### Calculated change in volume per atom and maximum atomic spin moment for point defects in crystals that contain aluminium

We calculated the change in volume per atom and maximum atomic spin moment of 10 point defects in crystals that contain aluminium with PBEsol. The calculations were run in VASP 6.6.1, and the results are collected in the table below.

| crystal | crystal structure | defect | change in volume (%) | max. spin moment of an atom (μB) |
|---|---|---|---|---|
| Al2O3 | C2/m | 8.33% F | 2.684 | 0.1 |
| ScAlGa2N4 | P-42m | Pb-doped, cell of 32 atoms | 3.489 | 0.1 |
| ScAlO3 | R3c | 25% Pb | 11.357 | 0.2 |
| Al2Fe | I4/mmm | 11.1% Ag | 3.127 | 0.3 |
| GaAl3N4 | P-43m | 12.5% C | 2.112 | 0.3 |
| ScAlGa2O6 | R3 | 16.7% N | 2.399 | 0.5 |
| Al2FeIr | Heusler | 6.25% Zn | 0.172 | 0.6 |
| AlIn2Sb3 | Cm | 12.5% Ti | -1.091 | 0.8 |
| AlGa2P3 | P3m1 | Fe-doped, cell of 24 atoms | -1.330 | 2.4 |
| AlNi | P3m1 | 8.33% Fe | 0.350 | 2.5 |

The maximum atomic spin moment and the change in volume per atom tend to run in opposite directions here. Where the maximum atomic spin moment is larger, the change in volume per atom is mostly smaller. Compare AlNi with 8.33% Fe with AlIn2Sb3 with 12.5% Ti: the maximum atomic spin moment of AlNi with 8.33% Fe is larger (2.5 μB against 0.8 μB), while its change in volume per atom is larger (0.350 % against -1.091 %). This runs against the tendency.